### Values of volume per atom, band gap, effective hole mass and density for crystals that contain oxygen

The table below lists the volume per atom, band gap, effective hole mass and density of 12 crystals that contain oxygen, calculated with PBE in VASP 6.6.1. Measured volumes are usually a little smaller than those from PBE, so its densities are slightly too low.

| crystal | volume per atom (Å³) | band gap (eV) | hole mass (mₑ) | density (g/cm³) |
|---|---|---|---|---|
| LiSiBO4 (I-4) | 9.7 | 6.448 | 2.32 | 2.68 |
| TiGe3O8 (C2/m) | 10.0 | 1.633 | 1.52 | 5.45 |
| La2LuAl3O9 (Cmmm) | 10.7 | 3.332 | 0.87 | 7.02 |
| Sc2Al2SiO8 (Cm) | 11.2 | 3.510 | 3.90 | 3.43 |
| Zr3GeO8 (I-42m) | 11.2 | 4.045 | 2.01 | 5.84 |
| Sc2AsPO8 (I-4m2) | 11.4 | 3.804 | 3.39 | 3.92 |
| SrHfAl6O12 (C2) | 12.7 | 3.370 | 3.14 | 4.05 |
| Ca2WMoO8 (I-4) | 13.5 | 3.583 | 2.25 | 4.99 |
| Na2TiPbO4 (I-4m2) | 13.6 | 0.720 | 0.85 | 5.56 |
| SrSnO3 (P4/mbm) | 13.8 | 1.381 | 1.02 | 6.12 |
| La2HfN2O2 (P-6m2) | 16.3 | 1.492 | 0.62 | 7.52 |
| Ba2Zn3PbO6 (C2) | 17.1 | 2.454 | 2.04 | 6.28 |

A larger effective hole mass tends to go with a lower density, although the relation is not strict. Against this tendency, the density of Ba2Zn3PbO6 is higher than that of Na2TiPbO4, 6.28 g/cm³ as opposed to 5.56 g/cm³, even though Ba2Zn3PbO6 has the larger effective hole mass of the two (2.04 mₑ as opposed to 0.85 mₑ). A further exception is Sc2AsPO8, whose effective hole mass of 3.39 mₑ is larger than the 2.32 mₑ of LiSiBO4, yet whose density of 3.92 g/cm³ is higher than that of LiSiBO4 (2.68 g/cm³). The highest density belongs to La2HfN2O2 (7.52 g/cm³), the lowest to LiSiBO4 (2.68 g/cm³).